For 10 point defects in crystals that contain phosphorus, the maximum gap near the Fermi level and distance to the site's neighbours below were calculated with PBE+D3 using CP2K.

```
crystal    crystal structure                                                                defect  max. gap near the Fermi level (eV)  mean distance to neighbours (Å)
Al2AsP                   R3m                                            Sn-doped, cell of 28 atoms                                 1.4                             2.65
GaIn2P3                 P3m1                                            Zn-doped, cell of 24 atoms                                 0.6                             2.38
Al4AsP3                 Amm2   Te-doped, −1.2% biaxial strain in the (001) plane, cell of 32 atoms                                 1.0                             2.64
K4HgP2                  R-3m                                            Sr-doped, cell of 28 atoms                                 0.9                             3.62
Al2GaAsP2               P3m1                                            Zn-doped, cell of 24 atoms                                 1.2                             2.43
Cd2PCl                   R3m  Se-doped, +2.4% biaxial strain in the (0001) plane, cell of 28 atoms                                 0.5                             2.70
Al7As6P                 Imm2                                            Ge-doped, cell of 28 atoms                                 0.9                             2.52
Al4As3P                 Pmm2                                            Sn-doped, cell of 32 atoms                                 0.9                             2.62
Ga2InAsP2               P3m1                                                              12.5% Si                                 0.5                             2.46
P                          –                                                       12.5% Sb, sheet                                 0.9                             2.57
```

In this table, the distance to the site's neighbours does not follow the maximum gap near the Fermi level in any clear way. Averaged over the 5 crystals that contain aluminium, the maximum gap near the Fermi level is 1.1 eV. Over the others it is 0.7 eV.